### Calculated density of states near the Fermi level, defect formation energy and maximum shift of a host atom for point defects in crystals that contain magnesium

The following data cover 10 point defects in crystals that contain magnesium. For each, the table gives the density of states near the Fermi level, defect formation energy and maximum shift of a host atom, calculated with PBE in the unnamed plane-wave code.

| crystal | crystal structure | defect | DOS within 0.4 eV of the Fermi level (states/eV per atom) | defect formation energy (eV) | max. shift of a host atom (Å) |
|---|---|---|---|---|---|
| MgTiSnTe4 | – | Ti vacancy, sheet, cell of 27 atoms | 0.42 | 1.781 | 0.474 |
| La6MgIn | Cm | La vacancy (site 5 of 6), cell of 23 atoms | 1.39 | 1.369 | 0.187 |
| Mg2ZnAg | Heusler | Zn-on-Mg antisite, cell of 32 atoms | 0.28 | 0.401 | 0.079 |
| Mg3ZnIn2 | P-62m | H interstitial, cell of 37 atoms | 0.41 | 0.330 | 0.234 |
| Mg4P2Se | P4/mmm | P vacancy, cell of 27 atoms | 0.24 | 0.136 | 0.237 |
| Li2MgZnAg4 | R-3m | Mg-on-Li antisite, cell of 32 atoms | 0.29 | 0.084 | 0.060 |
| MgIn5 | P-62m | Mg-on-In antisite (next to 10 In and 2 Mg), cell of 36 atoms | 0.48 | -0.072 | 0.209 |
| MgNi3C | Pm-3m | C vacancy, cell of 34 atoms | 0.67 | -0.182 | 0.090 |
| Sr3Mg3N4 | P2/m | H interstitial, cell of 31 atoms | 0.09 | -0.515 | 1.083 |
| La2MgIn9 | P-3m1 | La interstitial, cell of 37 atoms | 0.54 | -1.358 | 3.748 |

The density of states near the Fermi level ranges from 0.09 states/eV per atom for the H interstitial in Sr3Mg3N4 to 1.39 states/eV per atom for the La vacancy in La6MgIn. The density of states near the Fermi level does not follow the maximum shift of a host atom in any clear way across the crystals listed. Averaged over the 4 crystals that contain indium, the density of states near the Fermi level is 0.70 states/eV per atom, compared with 0.33 states/eV per atom for the rest.